### Computed Young's modulus and maximum zone-centre phonon frequency without LO shift for a set of crystals of space group C2/m that contain platinum

For 18 crystals of space group C2/m that contain platinum, the Young's modulus and maximum zone-centre phonon frequency without LO shift were calculated with PET-OMat-S using UPET 0.3.1, and the results are collected in the table below.

```
crystal     Young's modulus (GPa)  max. phonon at Γ, no LO shift (cm⁻¹)
Ca2VPtO6                      193                                717.41
Ca2ZrPtO6                     165                                684.02
Al8PtRh2Ru                    165                                389.60
Zr2Ti2CoPt                    169                                336.73
Pt2MoSnS8                      59                                326.77
Al2PtRh                       147                                319.69
Fe4Co2NiPt                    163                                291.03
Fe4Ni3Pt                      228                                286.38
Fe3Ni5Pt2                     291                                279.27
Mn2PtIr                       406                                270.86
Co2NiPt                       244                                261.12
NiCu2Pt                       181                                251.79
Fe2NiPt                       201                                248.48
Zn5Ni4Pt                      153                                238.35
Fe3CoPt4                      232                                236.15
NiPtRu2                       317                                224.35
Zr4ZnPt                       109                                213.26
Hf4CdPt                       124                                166.71
```

No clear trend links the Young's modulus to the maximum zone-centre phonon frequency without LO shift across this set.